For a first look at crystals with the cubic Laves structure, the table shows the mean nearest-neighbour distance and formation energy of 11 of them, as calculated with PET-OMat-S in UPET 0.3.1. The mean atomic mass only depends on which atoms are in the formula, so it is not part of the calculated results.

| crystal | mean atomic mass (u) | mean nearest-neighbour distance (Å) | formation energy (eV/atom) |
|---|---|---|---|
| Hg2Pb | 202.8 | 3.274 | 0.07 |
| HfIr2 | 187.6 | 2.766 | −0.67 |
| RbBi2 | 167.8 | 3.626 | −0.29 |
| YPt2 | 159.7 | 2.874 | −1.11 |
| ZrIr2 | 158.6 | 2.776 | −0.70 |
| TaNb2 | 122.3 | 2.873 | 0.15 |
| InCu2 | 80.6 | 2.667 | −0.03 |
| ZrCo2 | 69.7 | 2.580 | −0.33 |
| SrCo2 | 68.5 | 2.790 | 0.38 |
| TaBe2 | 66.3 | 2.437 | −0.22 |
| BeCu2 | 45.4 | 2.472 | 0.35 |

As a general tendency, the mean atomic mass is higher where the mean nearest-neighbour distance is larger. TaNb2 and HfIr2 go against this. With 2.873 Å, TaNb2 has the larger mean nearest-neighbour distance (for HfIr2 it is 2.766 Å), but the mean atomic mass of TaNb2, 122.3 u, is lower than that of HfIr2, 187.6 u. A further exception shows up when we compare SrCo2 with InCu2. Even though SrCo2 has the larger mean nearest-neighbour distance of the two (2.790 Å versus 2.667 Å), the mean atomic mass of SrCo2 is lower, with 68.5 u while InCu2 reaches 80.6 u. The largest mean nearest-neighbour distance belongs to RbBi2 (3.626 Å), and the smallest to TaBe2 (2.437 Å).